Below are defect formation energy, outward shift of the neighbours and gap between filled and empty levels for 9 point defects in crystals that contain selenium. The values come from r2SCAN+rVV10 calculations run in the unnamed plane-wave code.

| crystal | crystal structure | defect | defect formation energy (eV) | mean outward shift of neighbours (Å) | gap between filled and empty levels (eV) |
|---|---|---|---|---|---|
| Ga2Se3 | I4_1md | Se vacancy (3-fold site), cell of 39 atoms | 1.2 | 0.1 | 1.86 |
| GaIn3Se4 | P3m1 | Ga-on-In antisite (site 3 of 3), cell of 32 atoms | 0.0 | -0.1 | 0.80 |
| Zn3Hg2Se5 | R3m | Se vacancy (site 2 of 5), cell of 29 atoms | 1.4 | -0.4 | 0.57 |
| MgSn2Pb2Se5 | Imm2 | Sn vacancy (site 2 of 2), cell of 29 atoms | 0.9 | 0.1 | 0.02 |
| WMoSe2S2 | P3m1 | Mo vacancy (next to 6 Se), cell of 35 atoms | 5.7 | 0.0 | 0.00 |
| WMoTe2Se2 | P3m1 | W vacancy (site 1 of 2), cell of 35 atoms | 3.4 | 0.0 | 0.00 |
| W3MoTe4Se4 | Pm | Te vacancy (site 1 of 4), cell of 23 atoms | 2.9 | -0.1 | 0.00 |
| Mo4Te7Se | Cm | Mo vacancy (site 4 of 4), cell of 23 atoms | 3.5 | 0.0 | 0.00 |
| Ge3SnSe3S | Pm | Sn vacancy, cell of 31 atoms | 1.9 | -0.1 | 0.00 |

Crystals with a larger gap between filled and empty levels mostly have a lower defect formation energy. The Se vacancy in Ga2Se3 and the Ga-on-In antisite in GaIn3Se4 go against this. The Se vacancy in Ga2Se3 has the larger gap between filled and empty levels (1.86 eV against 0.80 eV), yet its defect formation energy is higher: 1.2 eV against 0.0 eV. The Mo vacancy in WMoSe2S2 has the highest defect formation energy in the table, 5.7 eV. The Ga-on-In antisite in GaIn3Se4 has the lowest, 0.0 eV. Mean defect formation energy: 3.9 eV for the 4 crystals that contain molybdenum, 1.1 eV for the others.